Results for crystals of space group P-62m that contain nitrogen: formation energy, band gap and lattice parameter a

The formation energy, band gap and lattice parameter a of 7 crystals of space group P-62m that contain nitrogen were computed in VASP at the r2SCAN+rVV10 level and are listed here.

| crystal | formation energy (eV/atom) | band gap (eV) | a (Å) |
|---|---|---|---|
| B6P5N | −0.137 | 0.57 | 5.36 |
| GaPN2 | 0.089 | 0.00 | 5.48 |
| GaBN2 | −0.694 | 2.75 | 4.93 |
| Ga5BN6 | −0.392 | 2.20 | 5.35 |
| InBN2 | −0.243 | 1.29 | 5.25 |
| ScBN2 | −1.037 | 0.00 | 5.24 |
| AlBN2 | −1.115 | 3.17 | 4.87 |

Replacing one element by the next heavier one in its group lowers the band gap each time: AlBN2 3.17 eV, GaBN2 2.75 eV, InBN2 1.29 eV. In most pairs, the crystal with the larger band gap has the smaller lattice parameter a. The tendency fails for Ga5BN6 and ScBN2. Although Ga5BN6 has the larger band gap, 2.20 eV against 0.00 eV, its lattice parameter a of 5.35 Å is larger than the 5.24 Å of ScBN2.